# Band gaps of crystals of space group P-3m1 that contain oxygen

We calculated the band gaps of 8 crystals of space group P-3m1 that contain oxygen with r2SCAN+rVV10, using VASP 6.6.1, and collected the results in the table below. Relaxation of the structures was done separately, with rev-vdW-DF2. Unlike the other columns, the mean atomic mass needs no calculation. The formula gives it.

```
crystal	mean atomic mass (u)	band gap (eV)
NiPt3O8	64.33	0.799
Al2Ge2O5	31.02	0.000
Ni3PtO8	41.60	0.833
Cd2Sb2O5	60.93	0.000
CoH2O2	18.59	0.000
NiH2O2	18.54	2.523
PtO2	75.69	1.527
NiO2	30.23	1.105
```

In the table, 4 crystals contain nickel. Their mean band gap is 1.315 eV, compared with 0.382 eV for the rest. The band gap and the mean atomic mass show no clear relation in this table.